# Sheets that contain sulfur: mean nearest-neighbour distance and minimum direct gap

Calculated mean nearest-neighbour distance and minimum direct gap for 6 sheets that contain sulfur follow. Method: PBE, program: ABINIT.

<table>
<tr><th>crystal</th><th>mean nearest-neighbour distance (Å)</th><th>minimum direct gap (eV)</th></tr>
<tr><td>GeS</td><td>2.37</td><td>1.32</td></tr>
<tr><td>TiSn2S6</td><td>2.51</td><td>0.58</td></tr>
<tr><td>HfSnS4</td><td>2.57</td><td>0.93</td></tr>
<tr><td>SnS</td><td>2.58</td><td>1.32</td></tr>
<tr><td>CdS</td><td>2.69</td><td>2.03</td></tr>
<tr><td>PbS</td><td>2.69</td><td>1.65</td></tr>
</table>

At the top of the minimum direct gap range is CdS with 2.03 eV. At the bottom is TiSn2S6 with 0.58 eV. As a rule, the mean nearest-neighbour distance is larger in crystals whose minimum direct gap is larger. GeS and HfSnS4 break the pattern. Minimum direct gap: 1.32 eV for GeS, 0.93 eV for HfSnS4. Mean nearest-neighbour distance: 2.37 Å for GeS, 2.57 Å for HfSnS4, so the mean nearest-neighbour distance of GeS is smaller.